Calculations with HSEsol in VASP gave ionisation energy, minimum direct gap and electron affinity for 6 films with (11-20) faces that contain sulfur. The table collects the results. The structures used here come from an earlier relaxation with r2SCAN.

```
crystal           crystal structure   film  ionisation energy (eV)  minimum direct gap (eV)  electron affinity (eV)
Pb2TeS(11-20)                  R-3m  6.7 Å                     4.7                    0.542                     4.5
InCdSbS(11-20)                  R3m  8.8 Å                     5.5                    1.759                     3.8
Cd5Te4S(11-20)                  R3m  9.0 Å                     6.0                    2.105                     3.9
Cd2HgTeS2(11-20)               P3m1  8.6 Å                     6.1                    1.933                     4.2
MgCdS2(11-20)                   R3m  8.1 Å                     7.0                    3.380                     3.6
MgZn4S5(11-20)                  R3m  3.9 Å                     7.0                    4.154                     2.8
```

- A higher ionisation energy mostly goes with a larger minimum direct gap. This is a tendency, not a strict rule.
- The tendency fails for Cd2HgTeS2(11-20) and Cd5Te4S(11-20). The ionisation energy is 6.1 eV for Cd2HgTeS2(11-20) and 6.0 eV for Cd5Te4S(11-20). The minimum direct gap is 1.933 eV for Cd2HgTeS2(11-20) and 2.105 eV for Cd5Te4S(11-20), so that of Cd2HgTeS2(11-20) is smaller.
- Averaged over the 3 crystals that contain tellurium, the minimum direct gap is 1.527 eV. Averaged over the others, it is 3.098 eV.